This page collects calculated mean nearest-neighbour distance and minimum optical phonon frequency for 12 crystals of space group Pmmm. The calculations used SevenNet-l3i5 in SevenNet.

```
crystal	mean nearest-neighbour distance (Å)	min. optical phonon at Γ (cm⁻¹)
SiGe2PbO8	1.89	-57
AlCuSnAs2	2.63	-55
AlCuPbAs2	2.65	-52
AlCuGeAs2	2.58	-49
FeCoNiPd	2.55	-44
CoNiPtRu	2.58	48
Al8CuPtRu6	2.57	52
Zn4Cu2AuPt	2.66	58
TiTaAl2	2.82	63
ScZrVMn	2.81	72
CoCu3	2.49	105
Si3GeO8	1.80	191
```

The highest minimum optical phonon frequency in the table belongs to Si3GeO8, at 191 cm⁻¹. The lowest belongs to SiGe2PbO8, at −57 cm⁻¹. The mean nearest-neighbour distance does not follow the minimum optical phonon frequency in any obvious way. The 3 crystals that contain arsenic have a mean minimum optical phonon frequency of −52 cm⁻¹. The others average 54 cm⁻¹.

A negative frequency in the table below is an imaginary one. Its presence tells us the structure cannot stay in this form.